Table of minimum direct gap and volume per atom for crystals of space group Amm2

This table covers 12 crystals of space group Amm2. Its columns hold the minimum direct gap and volume per atom, which we obtain from PW91 calculations in SIESTA.

| crystal | minimum direct gap (eV) | volume per atom (Å³) |
|---|---|---|
| LiNbO3 | 3.17 | 12.676 |
| KLaTi2O6 | 2.32 | 12.246 |
| Ba2HfTiO6 | 3.13 | 14.202 |
| TaNbV2O10 | 1.58 | 15.847 |
| YTaPb2O6 | 2.95 | 16.024 |
| Mg3CdS4 | 2.49 | 25.373 |
| HfTiPb2O6 | 2.35 | 13.778 |
| NaNbO3 | 2.84 | 12.743 |
| BaTiO3 | 2.77 | 13.370 |
| MgHgH3F | 0.98 | 12.172 |
| RbNbO3 | 3.06 | 14.105 |
| La4Se3S2O2 | 1.00 | 25.782 |

Of all entries, LiNbO3 shows the largest minimum direct gap (3.17 eV), while MgHgH3F shows the smallest minimum direct gap (0.98 eV). Knowing the minimum direct gap of a crystal in this table tells us little about its volume per atom.